Density, lattice parameter a and Fermi velocity of crystals of space group P3m1

We ran vdW-DF-cx calculations in SIESTA for 11 crystals of space group P3m1. The table shows the resulting density, lattice parameter a and Fermi velocity. The mean atomic mass is not a calculated result. It follows from the formula.

| crystal | density (g/cm³) | a (Å) | mean Fermi velocity (×10⁵ m/s) | mean atomic mass (u) |
|---|---|---|---|---|
| VSbCl | 5.49 | 3.215 | 1.692 | 69 |
| ZnCuO2 | 5.71 | 3.211 | 2.127 | 40 |
| NbVC | 6.97 | 3.009 | 2.457 | 52 |
| ScInSiS | 3.76 | 4.385 | 2.661 | 55 |
| ScInGeS | 4.42 | 4.411 | 2.811 | 66 |
| TiNbGe | 6.85 | 3.045 | 2.917 | 71 |
| NbSbBr | 6.84 | 3.271 | 3.513 | 98 |
| TiNbSi | 5.51 | 3.261 | 3.766 | 56 |
| Pb2PH | 7.86 | 4.019 | 5.846 | 112 |
| InCu2Ag | 9.09 | 2.917 | 9.521 | 87 |
| Cu2AgSn | 8.81 | 2.984 | 10.111 | 88 |

- Where the mean atomic mass is higher, the Fermi velocity is usually higher too.
- Not all crystals follow this. VSbCl has a higher mean atomic mass than ScInSiS, 69 u against 55 u. Its Fermi velocity, 1.692 ×10⁵ m/s, is still lower than the 2.661 ×10⁵ m/s of ScInSiS.
- In Fermi velocity, VSbCl sits at the bottom with 1.692 ×10⁵ m/s. Cu2AgSn sits at the top with 10.111 ×10⁵ m/s.